This table lists 8 films with (0001) faces. For each one it gives the electron affinity, band gap and ionisation energy. All values were calculated with revTPSS in VASP 6.6.1. One thing to know: the crystal structures came from an earlier relaxation with PBEsol.

<table>
<tr><th>crystal</th><th>crystal structure</th><th>film</th><th>electron affinity (eV)</th><th>band gap (eV)</th><th>ionisation energy (eV)</th></tr>
<tr><td>GeO2(0001)</td><td>P3_121</td><td>7.6 Å</td><td>5.232</td><td>3.04</td><td>8.3</td></tr>
<tr><td>SiO2(0001)</td><td>–</td><td>9 Å, O at the surface</td><td>4.450</td><td>3.97</td><td>8.4</td></tr>
<tr><td>Si5Se2O8(0001)</td><td>–</td><td>9 Å, Se at the surface</td><td>3.912</td><td>2.68</td><td>6.6</td></tr>
<tr><td>Si3N4(0001)</td><td>–</td><td>7 Å, N at the surface</td><td>3.717</td><td>2.07</td><td>5.8</td></tr>
<tr><td>Si15Sb2N18(0001)</td><td>–</td><td>7 Å, Sb at the surface</td><td>3.658</td><td>1.61</td><td>5.3</td></tr>
<tr><td>SrCd2As2(0001)</td><td>P-3m1</td><td>22.0 Å</td><td>3.649</td><td>0.40</td><td>4.0</td></tr>
<tr><td>MgSnO3(0001)</td><td>R-3</td><td>18.8 Å</td><td>3.146</td><td>3.00</td><td>6.1</td></tr>
<tr><td>Na3Sb(0001)</td><td>P6_3/mmc</td><td>14.2 Å</td><td>2.027</td><td>0.74</td><td>2.8</td></tr>
</table>

Put the ionisation energy next to the electron affinity. Mostly, when one goes up, so does the other. Here's an exception. The ionisation energy of MgSnO3(0001), 6.1 eV, is higher than the 5.3 eV of Si15Sb2N18(0001). Even so, the electron affinity of MgSnO3(0001) is smaller: 3.146 eV, where Si15Sb2N18(0001) has 3.658 eV. Which crystal has the largest electron affinity? That's GeO2(0001), at 5.232 eV. The smallest belongs to Na3Sb(0001), at 2.027 eV. Mean electron affinity: 4.185 eV for the 4 crystals that contain oxygen, 3.263 eV for the others.